The table below lists the densities of states near the Fermi level of 9 crystals of two elements, calculated with r2SCAN in VASP. We did not relax the structures again. They had been relaxed earlier with PBE. The mean atomic mass in the table was taken from the formula, not calculated.

```
crystal           mean atomic mass (u)  DOS within 0.2 eV of the Fermi level (states/eV per atom)
TiSi (I-4m2)                        38                                                      0.346
Fe2Pd3 (I4/mmm)                     86                                                      0.791
W5Mo2 (I4/mmm)                     159                                                      0.462
Zr7Nb2 (P-6m2)                      92                                                      1.110
Al5Cu (P4/mmm)                      33                                                      0.352
FeTe (NiAs type)                    92                                                      0.844
Si4C (Imma)                         25                                                      0.067
La2Sb (I4/mmm)                     133                                                      1.220
SiC (Pm)                            20                                                      0.174
```

Of the crystals in the table, La2Sb had the highest density of states near the Fermi level (1.220 states/eV per atom) and Si4C the lowest density of states near the Fermi level (0.067 states/eV per atom). Crystals with a higher mean atomic mass mostly had a higher density of states near the Fermi level as well, though not in every case. An exception to this was found in W5Mo2 compared with Zr7Nb2: 159 u against 92 u for the mean atomic mass, which is higher for W5Mo2, but 0.462 states/eV per atom against 1.110 states/eV per atom for the density of states near the Fermi level, which is lower for W5Mo2.